This section reports band gaps of 7 crystals of space group P6_3/mmc, computed with PBEsol0 in VASP. The input structures were relaxed with PBEsol prior to this work. Mean atomic masses follow from the formula of each crystal and are not results of the calculations.

```
crystal,mean atomic mass (u),band gap (eV)
K3P,37.1,1.522
ScInO3,41.6,4.566
K3As,48.1,1.356
K3Sb,59.8,1.643
ScInSe3,79.3,1.488
K3Bi,81.6,1.161
Cs2Pt,153.6,3.280
```

No clear dependence of the band gap on the mean atomic mass can be read from the table. Replacing one element by the next one down its group does not shift the band gap in a consistent direction: K3P 1.522 eV, K3As 1.356 eV, K3Sb 1.643 eV, K3Bi 1.161 eV.